For 11 crystals of space group P3m1 that contain sulfur, band gaps were calculated with PBE+D3(BJ), using ABINIT 10.8.3. The results are tabulated below. The mass column is derived from the formula alone.

```
crystal      mean atomic mass (u)  band gap (eV)
BiSbS2                         99           0.00
GaTlSeS                        96           0.18
Sn4Se3S5                       73           0.25
Ga4TeSe2S                      75           0.34
In8Se5S3                       88           0.45
Ga4Te2SeS                      81           0.48
Ga4In4Se5S3                    77           0.59
Sn5Se2S8                       67           0.70
Sn3SeS5                        66           0.74
Al3Ga5S8                       43           1.20
Ga3InS4                        57           1.27
```

Ga3InS4 has the largest band gap, 1.27 eV. BiSbS2 has the smallest, 0.00 eV. As a rule, the mean atomic mass is lower in crystals whose band gap is larger. An exception: Ga4Te2SeS has a larger band gap than Sn4Se3S5 (0.48 eV, 0.25 eV), while its mean atomic mass of 81 u is higher than the 73 u of Sn4Se3S5. The 8 crystals that contain selenium have a mean band gap of 0.47 eV. The others average 0.82 eV.

Whether all of these crystals can be made is not settled by calculations of this kind. Some are known only on paper.